For 8 crystals that contain iodine, the Poisson's ratio, density and transverse speed of sound were calculated with PET-OMat-S, using UPET 0.3.1. The results are given in the following table.

```
crystal           structure  Poisson's ratio  density (g/cm³)  transverse speed of sound (km/s)
Na2CaIN              P4/mmm             0.19             3.22                             2.781
CsSrI3     cubic perovskite             0.32             3.67                             1.189
Li2IBr               P4/mmm             0.23             3.77                             1.923
NaGeI3               P2_1/m             0.27             3.78                             0.766
Ba2PI                  R-3m             0.27             4.33                             1.726
NaLaPI               P4/mmm             0.25             4.36                             2.320
NiAgAsI                 R3m             0.39             6.84                             1.393
Cd4Bi6ICl                C2             0.35             6.91                             0.855
```

The data show that a higher density is usually found alongside a higher Poisson's ratio. An exception is found in CsSrI3 and NaLaPI: the Poisson's ratio of CsSrI3 is higher (0.32 against 0.25), but its density of 3.67 g/cm³ is lower than the 4.36 g/cm³ of NaLaPI. Of all entries, Cd4Bi6ICl has the highest density (6.91 g/cm³) and Na2CaIN the lowest (3.22 g/cm³).